**Calculated maximum shift of a host atom and defect formation energy for point defects in crystals that contain chlorine**

The table below lists the maximum shift of a host atom and defect formation energy of 8 point defects in crystals that contain chlorine, all calculated with PBEsol in SIESTA.

| crystal | crystal structure | defect | max. shift of a host atom (Å) | defect formation energy (eV) |
|---|---|---|---|---|
| KAuCl4 | P2_1/c | K interstitial, cell of 25 atoms | 1.0 | -2.982 |
| Ti2BrN2Cl | – | Cl-on-Br antisite, sheet, cell of 24 atoms | 0.0 | -0.403 |
| Na3BrCl2 | P-6m2 | Cl-on-Br antisite, cell of 24 atoms | 0.1 | -0.356 |
| PbCl2 | fluorite | Pb vacancy, cell of 23 atoms | 0.1 | 1.668 |
| Li5PCl2 | P2/m | Li vacancy (site 1 of 5), cell of 31 atoms | 0.3 | 1.983 |
| Rb2WCl6 | Fm-3m | Rb vacancy, cell of 35 atoms | 0.1 | 3.194 |
| Li5BrCl4 | Immm | Li vacancy (site 3 of 3), cell of 29 atoms | 0.1 | 4.557 |
| K4NaCl5 | Immm | K vacancy (site 2 of 2), cell of 29 atoms | 0.2 | 5.492 |

Defect formation energy and maximum shift of a host atom show no clear connection in this set of crystals. The defect formation energy runs from -2.982 eV for the K interstitial in KAuCl4 up to 5.492 eV for the K vacancy in K4NaCl5. Defect energies are given for neutral defects, with atoms exchanged with the pure elements.